# Computed transverse speed of sound and density for a set of crystals that contain tellurium

For 9 crystals that contain tellurium, the transverse speed of sound and density were calculated with PET-OMat-S in UPET, and the table gathers the results.

\begin{tabular}{lrr}
\hline
crystal & transverse speed of sound (km/s) & density (g/cm³) \\
\hline
Zn4TeSe2S (Pm) & 2.26 & 4.97 \\
ZnTe (rock salt) & 2.02 & 6.62 \\
ZnCo2Te4 (spinel) & 2.00 & 6.95 \\
Ge3TeSeS (P3m1) & 1.93 & 5.17 \\
CrCuTe2 (P4/mmm) & 1.83 & 6.98 \\
Zn2CdHgTe4 (I-4) & 1.69 & 6.03 \\
Hg4TeSe2S (P4/mmm) & 1.39 & 9.19 \\
Cu2TeSe (P-6m2) & 1.14 & 7.30 \\
VAgTe2 (R-3m) & 1.07 & 7.10 \\
\hline
\end{tabular}

No other crystal in the table reaches the density of Hg4TeSe2S, 9.19 g/cm³, and none falls below that of Zn4TeSe2S, 4.97 g/cm³. Crystals with a higher transverse speed of sound tend to have a lower density. ZnTe and Ge3TeSeS do not fit the pattern. The transverse speed of sound of ZnTe, 2.02 km/s, is higher than that of Ge3TeSeS, 1.93 km/s, but its density is higher: 6.62 g/cm³ versus 5.17 g/cm³.